Below you find the elastic constant C33, elastic constant C44 and density for 13 crystals of space group R3m. The numbers are calculated values. We used MACE-MPA-0 in MACE 0.3.16.

```
crystal        C33 (GPa)  C44 (GPa)  density (g/cm³)
LiGaS2               104       0.79             3.22
HgGeSb2               54       9.48             6.43
Cd2TeS                69      11.88             5.10
InCdSbS               84      14.52             5.06
Be3CdTe2S2           126      24.30             4.39
Be3HgTe2S2           123      24.58             5.23
ZnBe3Te2S2           135      31.40             4.22
Al5As4P              154      32.41             3.39
SrZrNi2Sb2            62      38.21             6.54
Co2Ni2RuSi10         263      47.86             5.05
Mn2Fe2Co2PdPt        278      51.08            10.03
V2MnCoSb2            171      61.31             7.71
TaCuWMo3             389      69.42            12.56
```

The elastic constant C44 spans a range from 0.79 GPa for LiGaS2 to 69.42 GPa for TaCuWMo3. Compare the elastic constant C33 with the elastic constant C44. On the whole, a higher elastic constant C33 comes with a higher elastic constant C44. Compare Be3CdTe2S2 with SrZrNi2Sb2. The elastic constant C33 is 126 GPa for Be3CdTe2S2 and 62 GPa for SrZrNi2Sb2. By the tendency, you would expect the opposite of what we find: the elastic constant C44 of Be3CdTe2S2 is lower, 24.30 GPa against 38.21 GPa.